The table lists band gap, longitudinal speed of sound and Poisson's ratio for 6 crystals of three elements, all calculated with PBE+D3 in CP2K.

```json
[
  {"crystal": "TeSO6 (R-3)", "band gap (eV)": 0.882, "longitudinal speed of sound (km/s)": 7.2, "Poisson's ratio": 0.115},
  {"crystal": "Ca4BiAs (I4mm)", "band gap (eV)": 0.000, "longitudinal speed of sound (km/s)": 4.2, "Poisson's ratio": 0.190},
  {"crystal": "AlBAs2 (P-4m2)", "band gap (eV)": 0.676, "longitudinal speed of sound (km/s)": 6.4, "Poisson's ratio": 0.212},
  {"crystal": "In2SbP (P-4m2)", "band gap (eV)": 0.000, "longitudinal speed of sound (km/s)": 3.9, "Poisson's ratio": 0.297},
  {"crystal": "GeSn2Sb (Cm)", "band gap (eV)": 0.000, "longitudinal speed of sound (km/s)": 3.4, "Poisson's ratio": 0.327},
  {"crystal": "H4NF (P6_3mc)", "band gap (eV)": 9.105, "longitudinal speed of sound (km/s)": 6.4, "Poisson's ratio": 0.419}
]
```

A tendency showed between band gap and longitudinal speed of sound: the two mostly rose together. Against this tendency, H4NF had a larger band gap than TeSO6 (9.105 eV and 0.882 eV) but a lower longitudinal speed of sound (6.4 km/s and 7.2 km/s). The band gaps from PBE+D3 are likely to be smaller than measured band gaps, as is usual for this method.